**Crystals that contain carbon: bulk modulus, longitudinal speed of sound, Young's modulus and transverse speed of sound**

For 7 crystals that contain carbon, the bulk modulus, longitudinal speed of sound, Young's modulus and transverse speed of sound are given in the following table. The values were obtained from calculations with MACE-MPA-0 in MACE.

| crystal | bulk modulus (GPa) | longitudinal speed of sound (km/s) | Young's modulus (GPa) | transverse speed of sound (km/s) |
|---|---|---|---|---|
| Nb6AlSiC4 (P-6m2) | 219.95 | 7.28 | 276 | 3.954 |
| SrHfCO (P3m1) | 103.06 | 4.48 | 63 | 1.842 |
| TiSiC2 (R3m) | 158.36 | 8.21 | 158 | 4.107 |
| SiC (Imm2) | 173.01 | 9.93 | 221 | 5.431 |
| CrMoC2 (P-3m1) | 400.86 | 9.37 | 503 | 5.090 |
| Ta2Nb2VC5 (R3m) | 332.56 | 7.67 | 487 | 4.395 |
| HfWCN (R3m) | 280.08 | 5.45 | 303 | 2.807 |

If the crystals are sorted by Young's modulus, exactly the same order is obtained as when they are sorted by bulk modulus, without a single exception. The lowest Young's modulus in this set, 63 GPa, belongs to SrHfCO, and the highest Young's modulus, 503 GPa, belongs to CrMoC2.